The table below lists the minimum direct gap and mean nearest-neighbour distance of 14 crystals of two elements, calculated with optB88-vdW in CP2K.

| crystal | structure | minimum direct gap (eV) | mean nearest-neighbour distance (Å) |
|---|---|---|---|
| NaH | P6_3/mmc | 4.3 | 2.288 |
| SiC | wurtzite | 4.4 | 1.892 |
| InP | zinc blende | 0.2 | 2.590 |
| HfO2 | rutile | 4.0 | 2.083 |
| Si3Sn | P-4m2 | 0.7 | 2.459 |
| GaP | wurtzite | 1.2 | 2.388 |
| GaN | wurtzite | 1.6 | 1.974 |
| MgTe | P4_2/mnm | 2.1 | 2.809 |
| Nb2O5 | P2/m | 2.4 | 1.935 |
| CdS | P6_3mc | 0.9 | 2.580 |
| Bi2S3 | R-3m | 0.5 | 2.832 |
| Si3Ge7 | Cm | 0.4 | 2.437 |
| HfCl4 | C2/c | 3.8 | 2.379 |
| SnCl4 | P2/c | 1.9 | 2.433 |

In most cases, the crystal with the larger mean nearest-neighbour distance has the smaller minimum direct gap. Compare MgTe and Si3Ge7: MgTe has a larger mean nearest-neighbour distance, 2.809 Å against 2.437 Å, and still its minimum direct gap of 2.1 eV is larger than the 0.4 eV of Si3Ge7.